Below are the band gap and electron affinity of 6 films that contain copper. All values were calculated with HSE06 in VASP. The geometries used here came from an earlier relaxation with LDA.

| crystal | crystal structure | film | band gap (eV) | electron affinity (eV) |
|---|---|---|---|---|
| BaSrCuBrO2(11-20) | R3m | 6.1 Å | 2.65 | 1.4 |
| ScInCu2O4(010) | C2/m | 4.8 Å | 1.81 | 3.1 |
| GaCuSe2(110) | I-42d | 7.8 Å | 2.20 | 3.6 |
| InCuTe2(110) | I-42d | 6.5 Å | 0.82 | 4.4 |
| CuAsN2(110) | I-42d | 9.6 Å | 0.52 | 5.3 |
| CsCuGeCl6(111) | – | 11 Å, Cu at the surface | 1.23 | 6.3 |

The smallest electron affinity in the table belonged to BaSrCuBrO2(11-20) (1.4 eV), the largest to CsCuGeCl6(111) (6.3 eV). On the whole, the electron affinity fell as the band gap rose, though not in every case. A counterexample was GaCuSe2(110) compared with ScInCu2O4(010). Its band gap of 2.20 eV exceeded the 1.81 eV of ScInCu2O4(010), but its electron affinity of 3.6 eV was larger than the 3.1 eV of ScInCu2O4(010).